# The band gaps of crystals that contain oxygen from calculation

For 16 crystals that contain oxygen I computed the band gaps with HSE06. The calculations were carried out in VASP, and the table summarizes the results. I took the crystal structures from earlier relaxations performed with PBE. Unlike the other columns, the mean atomic mass is not a result of the calculations but is fixed by the formula.

| crystal | structure | band gap (eV) | mean atomic mass (u) |
|---|---|---|---|
| AgAuO | half-Heusler | 0.0 | 106.9 |
| LuBiO3 | P3m1 | 3.0 | 86.4 |
| CdO | wurtzite | 1.1 | 64.2 |
| SrHfO3 | cubic perovskite | 5.2 | 62.8 |
| ScFeBi2O6 | R3 | 3.3 | 61.5 |
| La2AlBiO6 | P4/mmm | 0.0 | 61.0 |
| NaLuO2 | I4_1/amd | 6.0 | 57.5 |
| TaSbO5 | Cmcm | 2.7 | 54.7 |
| Cd2SiO4 | Pbam | 2.5 | 45.3 |
| LaAlO3 | P3m1 | 3.5 | 42.8 |
| LaYSc2O6 | Pm | 4.7 | 41.4 |
| YNbO4 | Cmmm | 3.7 | 41.0 |
| Li2TaNbO6 | Amm2 | 4.9 | 38.4 |
| SrFeO3 | cubic perovskite | 0.0 | 38.3 |
| Zr3TiO8 | Amm2 | 4.3 | 37.5 |
| Li3AgO3 | P4_2/mnm | 2.8 | 25.2 |

The band gaps and mean atomic masses in the table do not vary together in any evident manner. With mean atomic masses of 38.4 u and 38.3 u, Li2TaNbO6 and SrFeO3 are almost alike in this respect. Their band gaps, however, are distinctly different: 4.9 eV and 0.0 eV. I note that such calculations cannot tell whether each of these crystals can actually be made, and some exist only as hypothetical structures.